### Calculated lattice parameter a, formation energy, lattice parameter b and band gap of crystals of space group P2/m that contain selenium

Below are the lattice parameter a, formation energy, lattice parameter b and band gap of 8 crystals of space group P2/m that contain selenium. The values come from r2SCAN+rVV10 calculations done in the unnamed code, not from measurement.

| crystal | a (Å) | formation energy (eV/atom) | b (Å) | band gap (eV) |
|---|---|---|---|---|
| As4Te4SeS | 6.8032 | −0.05 | 3.93 | 0.676 |
| Bi4Te4SeS | 7.4142 | −0.35 | 4.28 | 0.554 |
| In4Se3S3 | 6.7094 | −0.72 | 3.88 | 0.488 |
| Sb4Se3S3 | 6.8291 | −0.28 | 3.96 | 0.304 |
| Sb4Te4SeS | 7.2390 | −0.20 | 4.18 | 0.221 |
| PtWSe4 | 5.6878 | −0.25 | 3.54 | 0.000 |
| HfPdSe4 | 5.9917 | −0.85 | 3.74 | 0.000 |
| TaSnSe4 | 6.0974 | −0.65 | 3.66 | 0.000 |

The series As4Te4SeS 0.676 eV, Sb4Te4SeS 0.221 eV, Bi4Te4SeS 0.554 eV replaces one element by the next member of its group, and the band gap goes up and down along the way. In most cases, the crystal with the larger band gap also has the larger lattice parameter b. An example that does not fit is As4Te4SeS, whose band gap (0.676 eV) is larger than that of Sb4Te4SeS (0.221 eV), although its lattice parameter b (3.93 Å) is smaller than that of Sb4Te4SeS (4.18 Å).